# Band gaps of crystals that contain magnesium

Calculations with PBEsol in FLEUR yielded the band gaps of 13 crystals that contain magnesium, which are listed below. These calculations were performed on structures relaxed earlier with PBE. The mean atomic mass is not a calculated quantity but follows directly from the chemical formula. The present calculations give no indication of whether every crystal considered can be synthesised. Some exist only as hypothetical structures.

| crystal | structure | band gap (eV) | mean atomic mass (u) |
|---|---|---|---|
| Li2Mg | Cmcm | 0.000 | 12.7 |
| MgB2 | P6/mmm | 0.000 | 15.3 |
| MgZnSi2N4 | Pc | 3.297 | 25.2 |
| MgZnO2 | Pmn2_1 | 1.717 | 30.4 |
| MgGeN2 | P-6m2 | 0.000 | 31.2 |
| Rb2CaMgF6 | Fm-3m | 6.581 | 34.9 |
| MgZnCl4 | Cmmm | 3.164 | 38.6 |
| Mg2SeS | P3m1 | 2.620 | 39.9 |
| Sr2MgNb2PbO9 | P-3m1 | 2.860 | 49.1 |
| MgAg | CsCl type | 0.000 | 66.1 |
| MgMn3Ni8Sn4 | Pm-3m | 0.000 | 70.8 |
| MgCd2Se3 | I-4m2 | 0.954 | 81.0 |
| MgPbSe2 | R-3m | 0.713 | 97.4 |

The mean atomic mass and the band gap appear to be unrelated in this table.